**Ionisation energy, electron affinity and minimum direct gap across films with (11-20) faces**

Here are 16 films with (11-20) faces, each with its ionisation energy, electron affinity and minimum direct gap as calculated with HSEsol in VASP. All structures had been relaxed with r2SCAN before these calculations.

```
crystal            crystal structure             film  ionisation energy (eV)  electron affinity (eV)  minimum direct gap (eV)
ZnHgTeSe(11-20)                  R3m            8.6 Å                     5.9                     4.2                    1.679
GeSnTeSe(11-20)                  R3m            6.3 Å                     5.1                     4.2                    1.300
InN(11-20)                  wurtzite            3.6 Å                     6.1                     4.2                    2.152
Cd2HgTeS2(11-20)                P3m1            6.4 Å                     6.2                     4.1                    2.057
AlGaSbAs(11-20)                  R3m            8.3 Å                     5.3                     3.9                    1.727
RbSbF6(11-20)                    R-3            7.7 Å                    11.5                     3.8                    7.727
ZnSiN2(11-20)                   P3m1            7.6 Å                     6.0                     3.7                    2.305
Al3As2P(11-20)                  P3m1            4.0 Å                     6.3                     3.5                    2.962
Pb2TeS(11-20)                   R-3m            8.9 Å                     5.1                     3.4                    1.794
MgCdS2(11-20)                    R3m            4.1 Å                     7.1                     3.3                    3.809
Si2Ge(11-20)                    P3m1  7.8 Å, H-capped                     5.1                     3.3                    1.813
Si3Sn(11-20)                    P3m1  8.0 Å, H-capped                     5.2                     3.1                    2.497
RbPb2AsBr2(11-20)              P-6m2            4.3 Å                     4.8                     2.9                    2.034
MgZn4S5(11-20)                   R3m            3.9 Å                     7.0                     2.8                    4.154
Si5Sn(11-20)                    P3m1  4.0 Å, H-capped                     5.5                     2.8                    2.732
Y2ScAlO6(11-20)                P-6m2            5.3 Å                     5.9                     1.6                    4.350
```

Crystals with a higher ionisation energy tend to have a larger minimum direct gap as well. ZnHgTeSe(11-20) and RbPb2AsBr2(11-20) are an exception. ZnHgTeSe(11-20) has a higher ionisation energy than RbPb2AsBr2(11-20) (5.9 eV and 4.8 eV), but a smaller minimum direct gap (1.679 eV and 2.034 eV). The highest ionisation energy belongs to RbSbF6(11-20) (11.5 eV), the lowest ionisation energy to RbPb2AsBr2(11-20) (4.8 eV).